The table lists the effective electron mass, minimum direct gap, formation energy and mean nearest-neighbour distance of 7 crystals of four elements. All values were calculated with r2SCAN in VASP.

| crystal | electron mass (mₑ) | minimum direct gap (eV) | formation energy (eV/atom) | mean nearest-neighbour distance (Å) |
|---|---|---|---|---|
| Al5InSb5As (Cm) | 0.125 | 0.960 | −0.29 | 2.62 |
| GaIn2AsP2 (Cc) | 0.067 | 0.965 | −0.40 | 2.45 |
| Cd3HgSe2S2 (Pmm2) | 0.083 | 0.716 | −0.63 | 2.59 |
| Al4As2PN (I-4) | 0.241 | 1.328 | −0.78 | 2.13 |
| NbCu3S2O2 (Cmm2) | 0.464 | 1.877 | −0.93 | 2.10 |
| La2MgGeO6 (R-3) | 1.784 | 5.043 | −3.18 | 2.02 |
| Ba3Zr2HfO9 (P4/mmm) | 0.522 | 4.005 | −3.69 | 2.26 |

Al5InSb5As has the highest formation energy, with −0.29 eV/atom. Ba3Zr2HfO9 has the lowest, with −3.69 eV/atom. Compare the formation energy with the effective electron mass. Where the formation energy is higher, the effective electron mass tends to be smaller. An exception is Al5InSb5As. Its formation energy of −0.29 eV/atom is higher than the −0.40 eV/atom of GaIn2AsP2. Its effective electron mass of 0.125 mₑ is larger than the 0.067 mₑ of GaIn2AsP2.